We calculated the effective hole mass, volume per atom and band gap for 13 crystals of space group C2 and collected the results in the table below. The method was PBEsol, and the program was VASP. Note for beginners: the mean atomic mass was obtained from the chemical formula alone, not from the calculations. Band gaps calculated with PBEsol are usually smaller than measured ones.

| crystal | mean atomic mass (u) | hole mass (mₑ) | volume per atom (Å³) | band gap (eV) |
|---|---|---|---|---|
| CsRbZrI3Br3 | 103 | 0.846 | 38.55 | 1.814 |
| Al3InHg2Se8 | 88 | 0.297 | 25.95 | 1.233 |
| AlGaCu2Te2Se2 | 80 | 0.169 | 24.10 | 0.413 |
| TiSnO4 | 38 | 1.346 | 23.59 | 2.288 |
| Zn6Te2Se3S | 76 | 0.227 | 23.57 | 1.108 |
| Al5As2P3 | 38 | 0.303 | 21.40 | 1.367 |
| Zr2HfTiS4O4 | 50 | 0.328 | 17.55 | 0.562 |
| HfSi2O6 | 37 | 3.711 | 15.53 | 5.069 |
| MgCdAs2O7 | 36 | 2.277 | 12.87 | 2.227 |
| Mg2Zn3HgO6 | 45 | 0.508 | 12.64 | 0.590 |
| LuYTa2O8 | 63 | 1.828 | 11.92 | 3.924 |
| NaLi3Al4O8 | 17 | 2.661 | 11.07 | 4.280 |
| Li4YVO6 | 22 | 1.658 | 9.42 | 1.879 |

As a rule, a higher mean atomic mass went along with a larger volume per atom in this table. The rule was a tendency, and it had exceptions. The trend breaks for LuYTa2O8 and TiSnO4. Although the mean atomic mass of LuYTa2O8 is higher (63 u, compared with 38 u for TiSnO4), the volume per atom of LuYTa2O8 is smaller (11.92 Å³, compared with 23.59 Å³).